Computed band gaps for a set of crystals of space group P-3m1

What follows is a table of band gaps for 8 crystals of space group P-3m1, computed with GPAW at the rSCAN level. The calculations start from crystal structures that had previously been relaxed with rev-vdW-DF2. The mean atomic mass listed here follows from the formula and is therefore independent of the calculations.

```
crystal    band gap (eV)  mean atomic mass (u)
Al2Ge2O5           0.000                  31.0
Zr3Te2Se4          0.000                  93.9
Cd2Bi2Te5          0.000                 142.3
In2Ge2O5           0.529                  50.5
Ga2Ge2O5           0.818                  40.5
Mo3Te2Se4          0.000                  95.4
Y2Ge2Te5           0.985                 106.8
W2TeSe3            0.787                 122.0
```

There is no evident connection between the mean atomic mass and the band gap of the crystals listed here. The band gap follows no single direction through the series Al2Ge2O5 0.000 eV, Ga2Ge2O5 0.818 eV, In2Ge2O5 0.529 eV, in which only one element changes, going down its group.